Below are 6 films that contain oxygen. For each, ionisation energy, electron affinity and band gap were computed with HSEsol in VASP. The geometries come from an earlier relaxation with LDA.

```
crystal           crystal structure    film  ionisation energy (eV)  electron affinity (eV)  band gap (eV)
ScAlCu2O4(11-20)              P-3m1   7.5 Å                     5.0                     1.9           3.02
HfTiO4(100)                   I-4m2   7.7 Å                     7.9                     3.2           4.70
Mg2CdO3(10-10)                P-3m1  10.6 Å                     4.2                     3.8           0.45
SiO2(001)                  P4_12_12   5.2 Å                     9.0                     3.8           5.12
Hf3TiO8(010)                   Immm  10.0 Å                     8.4                     4.6           3.73
TaNO(001)                    P2_1/c   5.1 Å                     7.7                     4.7           2.98
```

No crystal in the table exceeds SiO2(001) in band gap, at 5.12 eV. None falls below Mg2CdO3(10-10), at 0.45 eV. Where the ionisation energy is higher, the band gap is mostly larger too. Compare Hf3TiO8(010) with HfTiO4(100). The ionisation energy is 8.4 eV for Hf3TiO8(010) and 7.9 eV for HfTiO4(100). The band gap is 3.73 eV and 4.70 eV. So Hf3TiO8(010) has the higher ionisation energy and yet the smaller band gap.